For 13 crystals that contain aluminium we calculated the density, band gap and effective electron mass with PBE, using VASP, and the results are collected in the following table.

| crystal | structure | density (g/cm³) | band gap (eV) | electron mass (mₑ) |
|---|---|---|---|---|
| Al2Ga2SiO8 | Cm | 4.312 | 3.2 | 0.35 |
| Al3GaAs3N | Cm | 4.136 | 0.6 | 0.12 |
| Al2SiGeO7 | Cm | 3.735 | 3.5 | 0.45 |
| SrAl4PbTe8 | P422 | 5.038 | 1.5 | 0.27 |
| Y2AlInN4 | Cm | 5.919 | 1.4 | 0.19 |
| Al3In3AsP5 | Pmm2 | 3.797 | 1.2 | 0.13 |
| Al3Ga5As8 | Cm | 4.512 | 0.7 | 0.05 |
| AlGaSbP | I2_12_12_1 | 4.113 | 0.4 | 0.09 |
| AlGa2BN4 | Cm | 4.872 | 2.7 | 0.30 |
| Al2Ga3Sb2As3 | Imm2 | 4.657 | 0.3 | 0.03 |
| AlGa2As3 | P6_3mc | 4.570 | 0.5 | 0.04 |
| Al2Ga2InP5 | Imm2 | 3.516 | 1.4 | 0.36 |
| YSc2AlN4 | P2 | 4.560 | 0.7 | 0.38 |

On the whole, the effective electron mass goes up with the band gap: where the band gap is larger, the effective electron mass tends to be larger too. SrAl4PbTe8 and YSc2AlN4 go against this. Although SrAl4PbTe8 has the larger band gap of the two, 1.5 eV against 0.7 eV, its effective electron mass is smaller, 0.27 mₑ against 0.38 mₑ. We find a further case in AlGa2BN4 and Al2Ga2InP5. With 2.7 eV, the band gap of AlGa2BN4 is larger than the 1.4 eV of Al2Ga2InP5, yet the effective electron mass of AlGa2BN4, 0.30 mₑ, is smaller than that of Al2Ga2InP5, 0.36 mₑ.